Maximum zone-centre phonon frequency without LO shift, mean nearest-neighbour distance, formation energy and maximum atomic spin moment in crystals of three elements from calculations

I calculated the maximum zone-centre phonon frequency without LO shift, mean nearest-neighbour distance, formation energy and maximum atomic spin moment of 6 crystals of three elements with PBEsol. The program used was the unnamed code. The results are collected in the table.

| crystal | structure | max. phonon at Γ, no LO shift (cm⁻¹) | mean nearest-neighbour distance (Å) | formation energy (eV/atom) | max. spin moment of an atom (μB) |
|---|---|---|---|---|---|
| Ni2Cu2N | P4/mmm | 700.22 | 2.01 | 0.1923 | 0.2 |
| Na2OsBr6 | Fm-3m | 232.11 | 2.70 | -0.8326 | 1.1 |
| MnNi4Ge3 | Im-3m | 258.24 | 2.50 | -0.1716 | 3.3 |
| TaCrC2 | R-3m | 704.40 | 2.11 | -0.2543 | 1.5 |
| Al2CoIr | P4/mmm | 450.28 | 2.50 | -0.7753 | 0.3 |
| Fe2PtRu | P4/mmm | 222.66 | 2.55 | 0.1156 | 2.5 |

The highest maximum zone-centre phonon frequency without LO shift in the table belongs to TaCrC2 (704.40 cm⁻¹). The lowest maximum zone-centre phonon frequency without LO shift belongs to Fe2PtRu (222.66 cm⁻¹). The maximum zone-centre phonon frequency without LO shift and the mean nearest-neighbour distance seem to move in opposite directions. There may be exceptions to this. Comparing Na2OsBr6 and Fe2PtRu shows an exception. The maximum zone-centre phonon frequency without LO shift is higher for Na2OsBr6 (232.11 cm⁻¹) than for Fe2PtRu (222.66 cm⁻¹). The mean nearest-neighbour distance, however, is larger for Na2OsBr6 (2.70 Å) than for Fe2PtRu (2.55 Å).